# The defect formation energy and gap between filled and empty levels of point defects in crystals that contain sulfur

The following table gives calculated values for 14 point defects in crystals that contain sulfur: the defect formation energy and gap between filled and empty levels, obtained with PBE in GPAW 26.7.0.

```
crystal     crystal structure                                                                              defect  defect formation energy (eV)  gap between filled and empty levels (eV)
Mg3Cd3SeS5               P3m1                                    Se-on-S antisite (site 2 of 5), cell of 36 atoms                          0.21                                      1.55
Zn2SeS                   P3m1                                           S vacancy (site 3 of 3), cell of 35 atoms                          3.56                                      1.39
Bi3SbTe3S3                  –                          S vacancy (next to 4 Bi and 2 Sb), sheet, cell of 19 atoms                          1.57                                      0.58
Li2S                     Immm         Li-on-S antisite, +3.6% biaxial strain in the (110) plane, cell of 24 atoms                          2.31                                      0.00
ZnIn2S4                spinel                                                         S vacancy, cell of 27 atoms                          2.24                                      0.72
ZnCdSeS                    Cm                                                   Zn interstitial, cell of 37 atoms                          1.91                                      0.14
Sn2SeS3                  Ima2                                                    S interstitial, cell of 25 atoms                          1.06                                      0.23
Mg2ZnS3                  Immm                                                   Zn interstitial, cell of 31 atoms                          2.33                                      0.00
Al2CS                     R3m  Al vacancy (4-fold site), −2% biaxial strain in the (0001) plane, cell of 27 atoms                          3.82                                      0.00
NaLuS2                   R-3m                                                    S interstitial, cell of 29 atoms                          1.75                                      2.28
MgGeSeS                   R3m                                                         S vacancy, cell of 27 atoms                          2.57                                      0.98
In5CuSe4S4               Cmm2                                                    O interstitial, cell of 29 atoms                         −0.20                                      0.16
GeSeS                       –                                                  S vacancy, sheet, cell of 35 atoms                          0.30                                      0.00
GeS2                        –                                           Ge-on-S antisite, sheet, cell of 36 atoms                          1.53                                      1.27
```

Of the crystals in the table, the Al vacancy in Al2CS has the highest defect formation energy (3.82 eV) and the O interstitial in In5CuSe4S4 has the lowest defect formation energy (−0.20 eV). Comparing the gap between filled and empty levels with the defect formation energy, no clear pattern appears in these data. The defects are neutral, and their energies are for atoms exchanged with the pure elements.